## Table of volume per atom and formation energy for crystals that contain nitrogen

For 9 crystals that contain nitrogen I calculated the volume per atom and formation energy with r2SCAN+rVV10, running the calculations in the unnamed plane-wave code. The table lists the results.

| crystal | structure | volume per atom (Å³) | formation energy (eV/atom) |
|---|---|---|---|
| AlB5Sb2N4 | P3m1 | 12.305 | 0.3680 |
| In2IN | P-6m2 | 27.969 | 0.0321 |
| RuWN | P4/nmm | 11.421 | −0.1176 |
| KCSN | Pbcm | 20.180 | −0.5869 |
| Al2B4PN5 | Cm | 11.982 | −0.8618 |
| Ti2AlN | P6_3/mmc | 12.993 | −1.3369 |
| NbN | WC type | 10.803 | −1.4132 |
| Zr2VCN2 | P3m1 | 11.108 | −1.4566 |
| Y2ScAl3N6 | C2/m | 10.864 | −1.6009 |

The volume per atom is largest for In2IN, at 27.969 Å³, and smallest for NbN, at 10.803 Å³. Most crystals with a larger volume per atom also come out with a higher formation energy. Compare Ti2AlN with RuWN. With 12.993 Å³ against 11.421 Å³, Ti2AlN has a larger volume per atom, yet its formation energy of −1.3369 eV/atom is lower than the −0.1176 eV/atom of RuWN.